The table lists the work function, mean nearest-neighbour distance and density of states near the Fermi level of 7 single layers that contain oxygen, calculated with PBEsol in VASP.

| crystal | work function (eV) | mean nearest-neighbour distance (Å) | DOS within 0.2 eV of the Fermi level (states/eV per atom) |
|---|---|---|---|
| TiClO | 5.16 | 2.125 | 0.48 |
| Nb2GeO2 | 5.26 | 2.058 | 0.73 |
| NbMoO4 | 7.38 | 2.029 | 0.33 |
| IrMoO4 | 6.54 | 2.018 | 0.43 |
| Pt2WO6 | 7.10 | 2.007 | 0.83 |
| VO2 | 7.74 | 1.930 | 0.56 |
| Ta2GeO2 | 5.17 | 2.064 | 0.58 |

The mean nearest-neighbour distance is usually smaller where the work function is larger. Exceptions exist. One is NbMoO4, whose work function of 7.38 eV is larger than the 6.54 eV of IrMoO4, while its mean nearest-neighbour distance of 2.029 Å is larger than the 2.018 Å of IrMoO4. TiClO has the largest mean nearest-neighbour distance (2.125 Å) and VO2 the smallest mean nearest-neighbour distance (1.930 Å).